**Crystals of four elements: densities of states near the Fermi level**

We calculate the densities of states near the Fermi level of 9 crystals of four elements with r2SCAN+D3(BJ)-ATM in the unnamed plane-wave code, and the following table reports the results. Before these calculations, we relax the crystal structures with PBE+D3(BJ). The column of mean atomic masses follows from the formulas and owes nothing to the calculations.

| crystal | DOS within 0.2 eV of the Fermi level (states/eV per atom) | mean atomic mass (u) |
|---|---|---|
| ScCuAsCl (R3m) | 0.46 | 54.72 |
| NbVSe2S2 (P3m1) | 0.46 | 60.99 |
| GaCuSeS (P3m1) | 0.50 | 61.08 |
| NbMoSe2S2 (P3m1) | 0.45 | 68.49 |
| Zr2AlPd3Cl2 (I-4m2) | 0.47 | 74.95 |
| NbWSe2S2 (P3m1) | 0.44 | 83.13 |
| NbWSe2S2 (Cm) | 0.45 | 83.13 |
| NbPtSe2S2 (P3m1) | 0.60 | 85.01 |
| VPtSe3S (P3m1) | 0.45 | 85.83 |

Knowing the density of states near the Fermi level of a crystal in this table tells little about its mean atomic mass. Among these crystals, NbPtSe2S2 has the highest density of states near the Fermi level, 0.60 states/eV per atom, and NbWSe2S2 (P3m1) the lowest, 0.44 states/eV per atom.

Whether every crystal considered here can be made lies beyond what such calculations show. A few exist only on paper.